The table covers 15 films with (11-20) faces. Its columns give the ionisation energy, minimum direct gap and electron affinity. Every value comes from a calculation with PBEsol in VASP. Before these calculations, the structures had been relaxed with LDA.

```
crystal	crystal structure	film	ionisation energy (eV)	minimum direct gap (eV)	electron affinity (eV)
AlB3As2P2(11-20)	R3m	8.5 Å	5.1	0.781	4.80
Zn2AsBr(11-20)	R3m	10.1 Å	5.0	0.788	4.19
GaInN2(11-20)	P3m1	8.3 Å	5.4	0.801	4.58
AlInSbAs(11-20)	P3m1	6.4 Å	5.0	0.817	4.60
Al2SbAs(11-20)	R3m	18.7 Å	4.9	0.949	4.40
Si2Ge3Sn(11-20)	P3m1	8.0 Å, H-capped	4.5	1.091	3.40
Al2GaP3(11-20)	P3m1	9.6 Å	5.6	1.093	4.70
Hg2TeSe(11-20)	P3m1	6.6 Å	5.3	1.097	4.19
Ba2PCl(11-20)	R-3m	4.6 Å	2.9	1.323	1.61
Cd2TeSe(11-20)	P3m1	8.8 Å	5.5	1.604	3.94
ScInCdO4(11-20)	R3m	8.5 Å	5.4	1.672	3.79
Zn3Cd2Se2S3(11-20)	R3m	7.9 Å	6.0	2.101	3.88
MgCdS2(11-20)	P3m1	8.1 Å	6.3	2.580	3.75
Si3Ge(11-20)	P3m1	3.8 Å, H-capped	5.6	3.087	2.71
MgSiO3(11-20)	R-3	9.4 Å	6.7	3.797	2.92
```

The minimum direct gap is largest for MgSiO3(11-20) and smallest for AlB3As2P2(11-20). The values are 3.797 eV and 0.781 eV. In most pairs of crystals, the one with the larger minimum direct gap has the smaller electron affinity.

Check Al2GaP3(11-20) and Zn2AsBr(11-20) for yourself. Al2GaP3(11-20) has the larger minimum direct gap (1.093 eV, against 0.788 eV for Zn2AsBr(11-20)), yet its electron affinity (4.70 eV) is larger than that of Zn2AsBr(11-20) (4.19 eV). Si2Ge3Sn(11-20) and Al2GaP3(11-20) have nearly the same minimum direct gap, 1.091 eV and 1.093 eV. Their electron affinity differs clearly, 3.40 eV against 4.70 eV. Of the crystals listed, 3 contain silicon. Their minimum direct gap averages 2.658 eV, against 1.300 eV for the others.